Computed formation energy, density of states near the Fermi level, density and mean nearest-neighbour distance for a set of crystals of space group Cmmm

Using the unnamed code, we computed the formation energy, density of states near the Fermi level, density and mean nearest-neighbour distance of 9 crystals of space group Cmmm at the r2SCAN+rVV10 level. The results are listed in the table.

| crystal | formation energy (eV/atom) | DOS within 0.2 eV of the Fermi level (states/eV per atom) | density (g/cm³) | mean nearest-neighbour distance (Å) |
|---|---|---|---|---|
| Ba3Co | 0.421 | 0.93 | 4.306 | 2.981 |
| TaW | -0.058 | 0.72 | 18.190 | 2.770 |
| TaMo | -0.104 | 0.69 | 13.882 | 2.742 |
| TaRe | -0.253 | 0.47 | 19.032 | 2.725 |
| In3Ni2Au | -0.222 | 0.48 | 9.888 | 2.649 |
| In3Ni2Ag | -0.130 | 0.48 | 8.546 | 2.644 |
| TiSi | -0.563 | 0.51 | 4.415 | 2.634 |
| In3Ni2Cu | -0.182 | 0.42 | 8.476 | 2.604 |
| Ti4C3O | -1.573 | 0.31 | 5.073 | 2.129 |

In general, the density of states near the Fermi level increases with the mean nearest-neighbour distance, so that a larger mean nearest-neighbour distance mostly goes along with a higher density of states near the Fermi level. Comparing TaRe and TiSi shows a deviation from this behaviour, since TaRe combines a larger mean nearest-neighbour distance (2.725 Å against 2.634 Å) with a density of states near the Fermi level that is lower (0.47 states/eV per atom against 0.51 states/eV per atom). The highest density of states near the Fermi level in the table belongs to Ba3Co (0.93 states/eV per atom) and the lowest density of states near the Fermi level to Ti4C3O (0.31 states/eV per atom).